**Data brief: density of states near the Fermi level and work function of films that contain titanium**

The table lists the density of states near the Fermi level and work function of 10 films that contain titanium, calculated with LDA in CP2K. Each structure had first been relaxed with r2SCAN.

```
crystal          crystal structure    film  DOS within 0.2 eV of the Fermi level (states/eV per atom)  work function (eV)
Ti2CN(010)                    Cmmm  17.0 Å                                                       0.29               3.935
Ti2GaC(10-10)             P6_3/mmc   5.3 Å                                                       0.95               4.378
Ti3Al2Mo(10-10)              P-3m1   3.9 Å                                                       1.33               4.074
ScTi2N3(010)                  Immm   8.6 Å                                                       0.34               3.042
ZrTi2CN2(110)                 I4mm   4.4 Å                                                       0.48               3.152
Ti2Ag2SiGe(100)             Pmn2_1   3.8 Å                                                       0.84               4.422
TiAl2(001)                I4_1/amd  18.1 Å                                                       0.45               4.386
ZrTiN2(11-20)                P-6m2   9.1 Å                                                       0.49               3.736
TiFe(110)                CsCl type   4.1 Å                                                       1.39               4.373
TiNi3(0001)               P6_3/mmc  18.5 Å                                                       0.41               5.149
```

The work function of TiNi3(0001) is the largest in the table, at 5.149 eV, and that of ScTi2N3(010) the smallest, at 3.042 eV. The work function does not follow the density of states near the Fermi level in any clear way here. Of the entries, 4 contain nitrogen. Their mean work function is 3.466 eV, compared with 4.464 eV for the others.